Lattice parameter c and density in crystals of space group P4/nmm that contain aluminium

This table covers 7 crystals of space group P4/nmm that contain aluminium. Its columns give the lattice parameter c and density. The numbers come from PBEsol calculations run in SIESTA.

```
crystal,c (Å),density (g/cm³)
NaAlSi,7.2911,2.11
ScAlN2,8.4505,4.18
BaAlGeF,9.6947,4.91
NbAlC,8.0137,5.56
ScHfAl,7.5792,6.48
AlAg,7.9783,6.86
TaAlN,9.1073,9.43
```

The lattice parameter c is largest for BaAlGeF. Its value is 9.6947 Å. The lattice parameter c is smallest for NaAlSi. Its value is 7.2911 Å. The density does not rise or fall in any clear way with the lattice parameter c. For these crystals, the two seem unrelated.